This page collects calculated band gap, electron affinity and ionisation energy for 8 films that contain antimony. The calculations were carried out in VASP at the rSCAN level. The crystal structures had been relaxed with PBEsol before these calculations.

| crystal | crystal structure | film | band gap (eV) | electron affinity (eV) | ionisation energy (eV) |
|---|---|---|---|---|---|
| Sb4Te3Se3(010) | C2/m | 4.2 Å | 1.61 | 3.7 | 5.31 |
| GeSnSb2Te3Se2(010) | Cm | 5.9 Å | 0.84 | 3.7 | 4.55 |
| BiSbSe3(010) | Cc | 11.2 Å | 1.12 | 4.0 | 5.14 |
| B2SbAs(11-20) | R3m | 3.5 Å | 1.26 | 4.1 | 5.37 |
| GaAlSb2(11-20) | R3m | 13.0 Å | 0.77 | 4.1 | 4.91 |
| AlGaSbAs(11-20) | R3m | 12.6 Å | 0.91 | 4.2 | 5.09 |
| BiSb(11-20) | R3m | 8.9 Å | 0.21 | 4.3 | 4.50 |
| Al2SbP(11-20) | R3m | 10.3 Å | 0.60 | 4.6 | 5.22 |

Crystals with a larger electron affinity tend to have a smaller band gap. An exception is found for B2SbAs(11-20) and GeSnSb2Te3Se2(010): the electron affinity of B2SbAs(11-20) is larger (4.1 eV against 3.7 eV), yet its band gap is larger (1.26 eV against 0.84 eV). The 3 crystals that contain selenium have a mean electron affinity of 3.8 eV, the others one of 4.3 eV.